The table below gives minimum optical phonon frequency, bulk modulus, elastic constant C33 and shear modulus for 16 crystals of two elements, calculated with PBEsol using VASP.

| crystal | structure | min. optical phonon at Γ (cm⁻¹) | bulk modulus (GPa) | C33 (GPa) | shear modulus (GPa) |
|---|---|---|---|---|---|
| FeB2 | P6/mmm | 301.50 | 309.28 | 340.96 | 144 |
| CoMo2 | I4/mcm | 109.81 | 286.18 | 469.12 | 118 |
| Ni2B | I4/mcm | 157.96 | 278.43 | 403.58 | 113 |
| AgRu3 | I4/mmm | 133.32 | 274.70 | 393.54 | 132 |
| Rh2O3 | R-3c | 200.65 | 257.25 | 312.60 | 106 |
| NbNi3 | P6_3/mmc | 115.79 | 234.29 | 405.88 | 101 |
| Co2Cu | P-3m1 | 105.26 | 199.29 | 365.44 | 93 |
| WAs2 | I4/mcm | 99.15 | 175.11 | 256.21 | 82 |
| AlAu2 | I4/mmm | 92.11 | 155.27 | 219.45 | 31 |
| ZnO | P4_2/mnm | 37.84 | 132.48 | 232.17 | 32 |
| PdSb | NiAs type | 84.69 | 122.95 | 188.85 | 35 |
| Ga2Cu | CdI2 type | 76.52 | 92.75 | 208.20 | 33 |
| Si9Sn | I-4m2 | 68.46 | 86.34 | 141.64 | 55 |
| NaGe2 | CdI2 type | 109.71 | 33.60 | 34.01 | 17 |
| InF3 | R-3c | 109.89 | 18.58 | 64.66 | 20 |
| Na3Bi | P6_3/mmc | 34.13 | 18.12 | 43.46 | 11 |

Of the crystals listed, FeB2 has the highest shear modulus (144 GPa) and Na3Bi the lowest (11 GPa). As a rule, the bulk modulus is higher where the shear modulus is higher. This is a tendency, not a strict law. Si9Sn and AlAu2 go against this tendency. Si9Sn has the higher shear modulus of the two (55 GPa against 31 GPa), yet its bulk modulus (86.34 GPa) is lower than that of AlAu2 (155.27 GPa).